**Crystals that contain gallium compared by electronic permittivity, Debye temperature and minimum direct gap**

This table holds electronic permittivity, Debye temperature and minimum direct gap for 10 crystals that contain gallium. The values come from PBEsol calculations in Quantum ESPRESSO.

```
crystal	electronic relative permittivity	elastic Debye temperature (K)	minimum direct gap (eV)
AlGaB2N4 (Amm2)	5.2	1039	3.12
Al2GaN3 (I4/mmm)	6.0	981	3.48
Al2GaB3N6 (P31m)	5.1	972	3.97
GaAl3N4 (P-43m)	4.9	804	3.32
Al2GaN3 (P3m1)	5.0	774	2.93
GaN (wurtzite)	5.9	616	1.92
ScAl2Ga3N6 (P-4m2)	5.7	601	2.48
Al2GaP3 (P3m1)	9.1	490	2.02
GaInS2 (Pmn2_1)	10.0	272	1.65
Mg2GaAgSe4 (I-42m)	6.5	218	1.33
```

As a rule, a higher Debye temperature goes with a larger minimum direct gap in this table. AlGaB2N4 runs against this: its Debye temperature is higher than that of Al2GaB3N6 (1039 K against 972 K), but its minimum direct gap is smaller (3.12 eV against 3.97 eV).

The highest Debye temperature belongs to AlGaB2N4, the lowest to Mg2GaAgSe4. The 7 crystals that contain nitrogen have a mean Debye temperature of 827 K, the others one of 327 K.